# Computed elastic constant C44 and maximum zone-centre phonon frequency without LO shift across crystals that contain zinc

Below are 14 crystals that contain zinc with their elastic constant C44 and maximum zone-centre phonon frequency without LO shift. All values were calculated with PET-OMat-S+D3(BJ) using UPET.

```
crystal,structure,C44 (GPa),"max. phonon at Γ, no LO shift (cm⁻¹)"
MgZn3Hg2Se6,P31m,16.8,309.6
Zn2HgTe3,P3m1,15.9,186.4
ZnSiN2,R-3m,34.3,734.1
CsZnP,P-6m2,11.1,308.3
LiZnN,half-Heusler,75.9,483.8
LiZnP,half-Heusler,69.4,396.9
ZnCd6S7,I-4m2,26.3,296.9
ZnCd3SeS3,R3m,16.5,286.8
Zn2PBr,R3m,5.2,352.3
Zn7Se2S5,R3m,27.0,336.3
Zn3Cd3Te5S,P3m1,14.3,277.0
MgZn2Cd3S6,P3m1,16.9,386.0
Zn2NCl,R3m,1.7,580.6
Zn2TeSe,I-42d,34.3,214.5
```

Values of elastic constant C44 range from 1.7 GPa for Zn2NCl to 75.9 GPa for LiZnN. Sorting by maximum zone-centre phonon frequency without LO shift does not bring the elastic constant C44 into any clear order.